## Table of electronic permittivity and lattice parameter b for crystals of space group Pnma that contain bromine

For 6 crystals of space group Pnma that contain bromine, the electronic permittivity and lattice parameter b were calculated with PBEsol using the unnamed code. The results are given in the table.

<table>
<tr><th>crystal</th><th>electronic relative permittivity</th><th>b (Å)</th></tr>
<tr><td>BiBrO</td><td>6.74</td><td>3.87</td></tr>
<tr><td>CsPbBr3</td><td>4.09</td><td>4.55</td></tr>
<tr><td>BaBr2</td><td>3.85</td><td>4.90</td></tr>
<tr><td>PbBr2</td><td>6.28</td><td>4.68</td></tr>
<tr><td>CsSnBr3</td><td>4.31</td><td>4.47</td></tr>
<tr><td>RbPbBr3</td><td>4.14</td><td>4.53</td></tr>
</table>

The lattice parameter b tends to decrease as the electronic permittivity increases: crystals whose electronic permittivity is higher mostly have a smaller lattice parameter b. An exception is PbBr2: its electronic permittivity is higher than that of RbPbBr3 (6.28 against 4.14), yet its lattice parameter b is larger (4.68 Å against 4.53 Å). Of the crystals in the table, BaBr2 has the largest lattice parameter b (4.90 Å) and BiBrO the smallest lattice parameter b (3.87 Å).